We calculated the mean nearest-neighbour distance and band gap for 16 crystals of space group P2 and collected the results in the table below. The method was PBEsol, and the program was VASP. The mean atomic mass depended only on the formula, so it was not part of the calculated results.

```
crystal,mean atomic mass (u),mean nearest-neighbour distance (Å),band gap (eV)
SiGeSnO6,35,1.69,2.899
YScNb2O8,37,1.95,3.358
Al8As5P3,43,2.41,1.274
SiGeSnS6,46,2.20,1.078
HfGe2SnO8,48,1.92,2.308
AuPTe2O8,51,1.79,0.354
LuScTaNbO8,52,1.96,3.697
ZrGePbO6,52,1.84,2.197
MgZn2CdSe2S2,61,2.41,1.508
ZrHfCoNi3Si4,62,2.36,0.000
Hf2WGeO8,62,1.96,0.807
Ag6BiSbO8,69,2.13,0.000
HfTiTaNbN4,70,2.16,0.000
Zn2AsBr,71,2.40,0.353
SiGeSnSe6,77,2.35,0.315
NiPdTe2Se2,96,2.48,0.000
```

For the series SiGeSnO6 2.899 eV, SiGeSnS6 1.078 eV, SiGeSnSe6 0.315 eV, we replaced one element by the next one down its group. The band gap went down at every step. The band gap and the mean atomic mass tended to move in opposite directions. Crystals whose band gap was larger mostly had a mean atomic mass that was lower. The trend breaks for LuScTaNbO8 and Al8As5P3. Although the band gap of LuScTaNbO8 is larger (3.697 eV, compared with 1.274 eV for Al8As5P3), the mean atomic mass of LuScTaNbO8 is higher (52 u, compared with 43 u). Zn2AsBr was also an exception: its band gap was larger than that of ZrHfCoNi3Si4 (0.353 eV against 0.000 eV), yet its mean atomic mass was higher (71 u against 62 u). The 8 crystals that contain oxygen had a mean band gap of 1.953 eV. For the other crystals the mean was 0.566 eV.